Debye temperature, elastic constant C44 and minimum optical phonon frequency of crystals that contain zirconium

Using SevenNet with SevenNet-0, I calculated the Debye temperature, elastic constant C44 and minimum optical phonon frequency of 14 crystals that contain zirconium, as listed below.

| crystal | structure | elastic Debye temperature (K) | C44 (GPa) | min. optical phonon at Γ (cm⁻¹) |
|---|---|---|---|---|
| BaCaZr2O6 | Fm-3m | 556 | 73.5 | -176 |
| ZrNb3N4 | P-6m2 | 523 | 128.2 | 100 |
| Zr2HfN3 | I4/mmm | 478 | 75.2 | 96 |
| Zr2TiSiO8 | I-4 | 471 | 38.7 | 127 |
| Zr4Hf2B5C | P3m1 | 467 | 130.2 | 74 |
| ZrWC2 | P-6m2 | 441 | 80.0 | 102 |
| Ba2ZrTaO6 | Fm-3m | 430 | 59.8 | 90 |
| ZrMo3N4 | P-6m2 | 385 | 58.8 | 46 |
| ZrCoP | half-Heusler | 349 | 31.1 | 202 |
| ZrTiGe2O6 | R3m | 345 | 18.9 | 74 |
| ZrZnO3 | R-3 | 333 | 23.1 | 110 |
| MgZr3 | Pm-3n | 202 | 9.7 | 71 |
| ZrHf3Se8 | P-4m2 | 180 | 8.9 | 23 |
| Zr3Cu4Pb2 | P-62m | 177 | 40.0 | -49 |

In terms of minimum optical phonon frequency, ZrCoP was at the top with 202 cm⁻¹ and BaCaZr2O6 at the bottom with -176 cm⁻¹. I could not see any clear link between the Debye temperature and the minimum optical phonon frequency in these results. Negative entries in the phonon frequency table were imaginary frequencies. Where they appeared, the structure was not stable in the form that was computed.